The table below lists the density of states near the Fermi level, work function and net spin moment per atom of 7 films with (100) faces. All values were calculated with optB88-vdW in SIESTA. These calculations were performed on structures relaxed in advance with PBEsol.

```
crystal,crystal structure,film,DOS within 0.2 eV of the Fermi level (states/eV per atom),work function (eV),net moment per atom (μB)
Ti2V2CN(100),C2/m,10.2 Å,0.8,3.0,0.1
CoPdGe(100),P4/nmm,7.1 Å,1.1,4.7,0.3
TiCrO4(100),Cmmm,9.6 Å,0.4,6.5,0.3
ZrFe2Si2(100),I4/mmm,3.8 Å,0.9,4.5,0.5
CoNiCu(100),Imm2,3.7 Å,1.3,4.2,0.8
CoPd(100),Pmmn,7.9 Å,1.1,4.5,1.1
Co4NiPt2(100),C2/m,8.5 Å,1.3,4.9,1.2
```

Among these crystals, Ti2V2CN(100) had the smallest work function (3.0 eV) and TiCrO4(100) the largest (6.5 eV). The values in the table gave no indication that the net spin moment per atom depended on the work function in a systematic way.